# Calculated Young's modulus and volume per atom of crystals of three elements

Runs with PBEsol in the unnamed plane-wave code give the Young's modulus and volume per atom of 12 crystals of three elements shown below. The mean atomic mass is not a calculated result. It follows from the formula.

| crystal | structure | Young's modulus (GPa) | mean atomic mass (u) | volume per atom (Å³) |
|---|---|---|---|---|
| YZrHf2 | Pmm2 | 126.0 | 134.3 | 23.59 |
| Ga4Sb3P | P-43m | 85.5 | 84.4 | 26.22 |
| Mo6As5P | P-62m | 298.8 | 81.8 | 15.52 |
| NbPdSi | P-62m | 268.7 | 75.8 | 14.86 |
| AlCd2Cu5 | I4/mmm | 118.5 | 71.2 | 13.67 |
| ZrCdN2 | P3m1 | 157.6 | 57.9 | 13.62 |
| Ti2PdSi2 | P4/mbm | 258.2 | 51.7 | 14.48 |
| AlInS3 | R3c | 102.8 | 47.6 | 19.25 |
| Ca3GeS | Imma | 45.8 | 45.0 | 27.54 |
| TiMoN2 | C2/m | 540.6 | 43.0 | 9.60 |
| LuScF6 | P2/m | 113.0 | 41.7 | 12.83 |
| K4PCl | R-3m | 15.7 | 37.1 | 37.29 |

Sorting by volume per atom roughly reverses the order by Young's modulus: the larger the volume per atom, the lower the Young's modulus, on the whole. Not every pair follows the rule. The volume per atom of Mo6As5P is larger than that of LuScF6, 15.52 Å³ against 12.83 Å³, yet its Young's modulus, 298.8 GPa, is higher than that of LuScF6, 113.0 GPa.